Films that contain tin: density of states near the Fermi level, work function and surface energy

Calculations with PBEsol in Quantum ESPRESSO were carried out for 18 films that contain tin. The table lists the resulting density of states near the Fermi level, work function and surface energy.

```
crystal,crystal structure,film,DOS within 0.2 eV of the Fermi level (states/eV per atom),work function (eV),surface energy (J/m²)
WSnO4(100),Cmmm,6.8 Å,0.237,5.15,1.000
ZnCo2Sn(110),P4/mmm,6.4 Å,1.065,4.70,1.302
CuPtSn2(11-20),P-3m1,8.2 Å,0.541,4.64,1.160
RuSn2(101),I4/mcm,6.4 Å,0.701,4.49,1.122
Ni3Sn4(110),C2/m,11.4 Å,0.602,4.48,1.276
AlAu2Sn(11-20),P-6m2,8.2 Å,0.338,4.41,0.893
CuSn(10-10),NiAs type,3.6 Å,0.516,4.34,0.818
CoCu3Sn4(10-10),P-3m1,10.4 Å,0.569,4.31,1.125
Ti2HgSn(110),Pmmm,9.7 Å,1.098,4.31,1.246
SnPb(100),Pmma,11.8 Å,0.413,4.23,0.525
Si2GeSn(010),Cm,5.1 Å,0.467,4.21,0.547
PtSn2(111),fluorite,11.2 Å,0.415,4.20,0.646
LiInSn(110),half-Heusler,7.1 Å,0.209,4.19,0.552
Sn4Pb(100),I-4m2,7.0 Å,0.406,4.10,0.437
Ti3Sn2Sb2(100),C2/m,13.1 Å,1.032,3.91,1.562
VSnH(11-20),P-6m2,4.9 Å,0.689,3.86,1.371
Li2Sn5(100),P4/mbm,15.2 Å,0.346,3.79,0.539
SrSnP(100),P4/nmm,6.5 Å,0.254,3.34,0.740
```

The highest surface energy in the table belonged to Ti3Sn2Sb2(100), at 1.562 J/m², and the lowest to Sn4Pb(100), at 0.437 J/m². In most cases, the crystals with the higher surface energy also showed the higher density of states near the Fermi level. Against the tendency, WSnO4(100) shows a higher surface energy than Si2GeSn(010) (1.000 J/m² vs. 0.547 J/m²), while its density of states near the Fermi level is lower (0.237 states/eV per atom vs. 0.467 states/eV per atom).